I calculated the effective electron mass, band gap and formation energy for 13 crystals that contain lead with r2SCAN+D3(BJ), using GPAW 26.7.0, and put the results in the table below.

```
crystal      structure  electron mass (mₑ)  band gap (eV)  formation energy (eV/atom)
BaPbF4          P4/nmm                 0.6           4.58                       -3.34
SrPbF4          P4/nmm                 0.6           4.59                       -3.31
CaPbO2           P-6m2                 1.0           1.78                       -2.03
CsPbI2Br        P4/mmm                 0.2           1.62                       -1.47
SnPbI6              R3                 0.9           0.94                       -0.79
CuPbH12N2O6        P-1                 0.7           1.51                       -0.78
SnPbS4            P3m1                 0.4           0.81                       -0.39
CdPbTe2            R3m                 0.3           0.71                       -0.28
HgPbSe2            R3m                 0.3           0.82                       -0.26
HgPbTe2            R3m                 0.3           0.60                       -0.16
GeSn2Pb3P6        P31m                 0.3           0.80                        0.03
Ge2SnPb3P6        P31m                 0.3           0.61                        0.05
GePbP2            P3m1                 0.3           0.39                        0.07
```

Broadly, the crystals with a larger band gap are the ones with a lower formation energy, though there are exceptions. One exception is SrPbF4 compared with BaPbF4: the band gap of SrPbF4 is larger (4.59 eV against 4.58 eV), but its formation energy is higher, at -3.31 eV/atom against -3.34 eV/atom. Of all the crystals listed, SrPbF4 has the largest band gap and GePbP2 the smallest band gap: 4.59 eV and 0.39 eV, respectively.